Calculations with HSE06@PBE in GPAW were carried out for 9 films with (100) faces, and the resulting ionisation energy and band gap are tabulated below. All structures used here had been relaxed beforehand, with PBEsol.

| crystal | crystal structure | film | ionisation energy (eV) | band gap (eV) |
|---|---|---|---|---|
| HfO2(100) | P4_2/nmc | 12.4 Å | 6.608 | 5.2 |
| Cd3Te2Se(100) | Imm2 | 6.8 Å | 5.798 | 2.2 |
| Ga2AsP(100) | Pmn2_1 | 5.9 Å | 5.564 | 0.9 |
| ZrO2(100) | P4_2/nmc | 3.6 Å | 7.292 | 5.4 |
| PbBrF(100) | P4/nmm | 10.4 Å | 6.755 | 3.8 |
| AlIn2As3(100) | I-4m2 | 4.2 Å | 5.531 | 2.1 |
| GeO2(100) | rutile | 17.7 Å | 9.703 | 3.6 |
| MgCd2Se3(100) | I-4m2 | 4.3 Å | 6.470 | 3.0 |
| K2PtH4(100) | I4/mmm | 14.2 Å | 5.880 | 3.6 |

The band gap ranges from 0.9 eV for Ga2AsP(100) to 5.4 eV for ZrO2(100). On the whole, a higher ionisation energy is accompanied by a larger band gap, though some exceptions occur.

An exception to this is found in GeO2(100) and HfO2(100). The ionisation energy of GeO2(100) is higher (9.703 eV against 6.608 eV), yet its band gap is smaller, at 3.6 eV compared with 5.2 eV. A mean band gap of 4.7 eV is obtained for the 3 crystals that contain oxygen, and one of 2.6 eV for the rest.